Calculated values of the net spin moments per atom are reported for 6 crystals of space group P6_3/mmc. VASP was used throughout, with revTPSS as the method. Prior to these calculations, all structures were relaxed at the PBEsol level. The mean atomic mass was obtained from the formula and not from the calculations.

```
crystal,mean atomic mass (u),net moment per atom (μB)
Fe2Si,47,1.13
Fe3Ge,60,1.62
Fe2Ge,61,1.31
Fe3Sn,72,1.72
Ta3VC2,103,0.28
Fe2Pb,106,1.58
```

The mean atomic mass does not vary in any systematic way with the net spin moment per atom for these crystals.